This table holds calculated values, not measured ones: the substitution energy and change in volume per atom of 16 point defects in crystals that contain molybdenum, obtained with PBEsol in the unnamed plane-wave code.

```json
[
  {"crystal": "MoBi6O12", "crystal structure": "R-3", "defect": "P-doped, cell of 38 atoms", "substitution energy (eV)": 5.154, "change in volume (%)": 3.937},
  {"crystal": "CrMo3N4", "crystal structure": "P-3m1", "defect": "In-doped, cell of 32 atoms", "substitution energy (eV)": 3.982, "change in volume (%)": 3.038},
  {"crystal": "TiAl6Mo", "crystal structure": "C2/m", "defect": "Pb-doped, cell of 48 atoms", "substitution energy (eV)": 4.130, "change in volume (%)": 2.984},
  {"crystal": "W2MoN3", "crystal structure": "P-6m2", "defect": "Se-doped, +2% biaxial strain in the (0001) plane, cell of 24 atoms", "substitution energy (eV)": 4.242, "change in volume (%)": 2.846},
  {"crystal": "TiNb2MoSi8", "crystal structure": "C222", "defect": "In-doped, cell of 24 atoms", "substitution energy (eV)": 1.712, "change in volume (%)": 2.716},
  {"crystal": "Mo3P2C", "crystal structure": "R32", "defect": "S-doped, cell of 24 atoms", "substitution energy (eV)": -1.623, "change in volume (%)": 2.519},
  {"crystal": "V5Mo", "crystal structure": "P-3m1", "defect": "Hf-doped, cell of 36 atoms", "substitution energy (eV)": 0.949, "change in volume (%)": 1.698},
  {"crystal": "Mo3Ge", "crystal structure": "Pm-3n", "defect": "In-doped, cell of 32 atoms", "substitution energy (eV)": 1.372, "change in volume (%)": 1.202},
  {"crystal": "TaNbMo4P6", "crystal structure": "Cm", "defect": "As-doped, cell of 24 atoms", "substitution energy (eV)": 0.944, "change in volume (%)": 0.941},
  {"crystal": "MoSi2", "crystal structure": "P6_222", "defect": "Nb-doped, cell of 27 atoms", "substitution energy (eV)": -0.182, "change in volume (%)": 0.901},
  {"crystal": "TaWMo", "crystal structure": "I4mm", "defect": "Zr-doped, cell of 27 atoms", "substitution energy (eV)": 0.503, "change in volume (%)": 0.613},
  {"crystal": "HfMoAs2", "crystal structure": "Imm2", "defect": "Se-doped, cell of 36 atoms", "substitution energy (eV)": 0.055, "change in volume (%)": 0.063},
  {"crystal": "TiAl4Mo", "crystal structure": "C2/m", "defect": "V-doped, cell of 24 atoms", "substitution energy (eV)": 0.044, "change in volume (%)": -0.418},
  {"crystal": "Ta5W4Mo", "crystal structure": "P4/mmm", "defect": "Mn-doped, cell of 40 atoms", "substitution energy (eV)": 0.790, "change in volume (%)": -0.949},
  {"crystal": "NbW2Mo2C5", "crystal structure": "P3m1", "defect": "Mn-doped, cell of 40 atoms", "substitution energy (eV)": 0.869, "change in volume (%)": -1.061},
  {"crystal": "InMo6As", "crystal structure": "Pm-3", "defect": "Ga-doped, cell of 32 atoms", "substitution energy (eV)": -1.517, "change in volume (%)": -1.139}
]
```

Crystals with a higher substitution energy mostly have a larger change in volume per atom as well. Compare Mn-doped NbW2Mo2C5 with S-doped Mo3P2C. Although Mn-doped NbW2Mo2C5 has the higher substitution energy, 0.869 eV against -1.623 eV, its change in volume per atom of -1.061 % is smaller than that of S-doped Mo3P2C, 2.519 %. I find the highest substitution energy for P-doped MoBi6O12, 5.154 eV, and the lowest for S-doped Mo3P2C, -1.623 eV.

The defects are neutral, and their energies are for atoms exchanged with the pure elements.